# Calculated density of states near the Fermi level, distance to the site's neighbours and change in volume per atom for point defects in crystals that contain nitrogen

Below are the density of states near the Fermi level, distance to the site's neighbours and change in volume per atom for 13 point defects in crystals that contain nitrogen. All values are my own calculations, done with r2SCAN in the unnamed code.

```
crystal,crystal structure,defect,DOS within 0.4 eV of the Fermi level (states/eV per atom),mean distance to neighbours (Å),change in volume (%)
Ti2NbN3,I4/mmm,"Sn-doped, cell of 30 atoms",0.4,2.1361,1.427
WMoN2,Pmc2_1,"Ti-doped, cell of 32 atoms",0.4,2.1774,-0.367
Nb4N3,I4/mmm,"Ta-doped, cell of 35 atoms",0.4,2.1786,-0.059
TaWN2,Pmm2,4.17% C,0.4,2.1924,0.082
HfTi3C2N2,Pm,"Zr-doped, cell of 32 atoms",0.3,2.2191,1.976
Hf2Ti2NbN5,R3m,16.7% Zr,0.4,2.2532,0.173
TiN,rock salt,12.5% Pd,0.5,2.2602,3.161
Zr3CN,R-3,"Hf-doped, cell of 30 atoms",0.6,2.2799,-0.276
Zr2Ti3N5,R-3m,"Bi-doped, cell of 40 atoms",0.4,2.3753,1.965
Ti2CN,R-3m,14.3% Se,0.3,2.3916,5.611
ZrHfN2,P4/mmm,"25% Pb, +1% biaxial strain in the (001) plane",0.3,2.4275,2.637
Hf2CN,C2/m,"Cl-doped, cell of 32 atoms",0.2,2.5323,2.547
TaW7N8,Pm,"Bi-doped, cell of 32 atoms",0.3,2.8499,13.622
```

As a rule in this table, a larger change in volume per atom goes together with a larger distance to the site's neighbours. An exception is Sn-doped Ti2NbN3: its change in volume per atom is larger than that of Hf-doped Zr3CN (1.427 % against -0.276 %), yet its distance to the site's neighbours is smaller (2.1361 Å against 2.2799 Å).